The 9 crystals with the zinc-blende structure in the following table are characterised by their bulk modulus, Young's modulus and volume per atom, each value being the result of a calculation with SevenNet-0 in SevenNet.

| crystal | bulk modulus (GPa) | Young's modulus (GPa) | volume per atom (Å³) |
|---|---|---|---|
| InAs | 40.2 | 43.1 | 29.7 |
| CdS | 51.0 | 30.1 | 26.2 |
| LaAs | 51.9 | 25.2 | 39.0 |
| ZnS | 71.5 | 82.8 | 20.2 |
| AlP | 86.0 | 82.3 | 20.8 |
| ZnO | 129.4 | 98.4 | 12.4 |
| HfN | 183.2 | 92.2 | 14.8 |
| BP | 184.8 | 184.9 | 11.6 |
| BN | 373.9 | 588.8 | 5.9 |

The Young's modulus and the volume per atom tend to run in opposite directions: where the Young's modulus is higher, the volume per atom is mostly smaller. The tendency does not hold everywhere. Compared with CdS, InAs has the higher Young's modulus (43.1 GPa against 30.1 GPa) but a volume per atom that is larger, 29.7 Å³ against 26.2 Å³. Among these crystals the volume per atom is largest for LaAs, at 39.0 Å³, and smallest for BN, at 5.9 Å³.